# Calculated densities of states near the Fermi level for crystals of space group P4/mmm

For 13 crystals of space group P4/mmm, the densities of states near the Fermi level were calculated with LAK, using VASP. The results are collected in the table that follows. Before these calculations, the structures were relaxed with a different method, PBE. Unlike the other columns, the mean atomic mass was not calculated but derived from each formula.

```
crystal    mean atomic mass (u)  DOS within 0.2 eV of the Fermi level (states/eV per atom)
BaFeCO2                   47.44                                                       0.15
SrCaCu2O4                 39.85                                                       0.18
CaFeCO2                   27.99                                                       0.19
Ba2HfTaO6                 73.01                                                       0.21
Sr2HfNbO6                 54.26                                                       0.24
HfTi2PbO6                 57.74                                                       0.29
LuTiSO2                   57.38                                                       0.32
MnFeNi6                   57.87                                                       0.36
LaTiSO2                   50.17                                                       0.38
CaMgSn2                   75.45                                                       0.40
NbW3C4                    86.56                                                       0.47
Al2RhMo                   63.21                                                       0.54
NiRu                      79.88                                                       1.18
```

The density of states near the Fermi level ranges from 0.15 states/eV per atom for BaFeCO2 to 1.18 states/eV per atom for NiRu. Broadly speaking, mean atomic mass and density of states near the Fermi level increase together in this table. One departure from the rule concerns Ba2HfTaO6 and LaTiSO2. Although Ba2HfTaO6 has the higher mean atomic mass (73.01 u, compared with 50.17 u), its density of states near the Fermi level of 0.21 states/eV per atom is lower than the 0.38 states/eV per atom of LaTiSO2. Those 8 crystals that contain oxygen average 0.24 states/eV per atom in density of states near the Fermi level, while the remaining ones average 0.59 states/eV per atom.